Using the unnamed code, we computed the density and formation energy of 8 crystals of space group R3m that contain tin at the PBE level. The results are listed in the table.

| crystal | density (g/cm³) | formation energy (eV/atom) |
|---|---|---|
| ZrHf2SnO8 | 8.62 | −2.86 |
| ZrHf2SnSe8 | 6.66 | −0.80 |
| Sn4PbTe2S3 | 6.01 | −0.38 |
| ZrHf2SnS8 | 5.32 | −0.97 |
| Zr2Si3Sn2C3 | 5.14 | 0.48 |
| Si3Ge2Sn2C3 | 4.86 | 0.47 |
| Si3Sn | 3.51 | 0.14 |
| Si9Sn | 2.83 | 0.07 |

Of all entries, the formation energy is highest for Zr2Si3Sn2C3, at 0.48 eV/atom, and lowest for ZrHf2SnO8, at −2.86 eV/atom. The density and the formation energy are inversely correlated: where the density is higher, the formation energy is usually lower. This trend is not without exceptions. Zr2Si3Sn2C3 has a higher density than Si9Sn (5.14 g/cm³ against 2.83 g/cm³), yet its formation energy is higher (0.48 eV/atom against 0.07 eV/atom). Averaged over the 3 crystals that contain hafnium, the formation energy is −1.54 eV/atom, against 0.16 eV/atom for the others.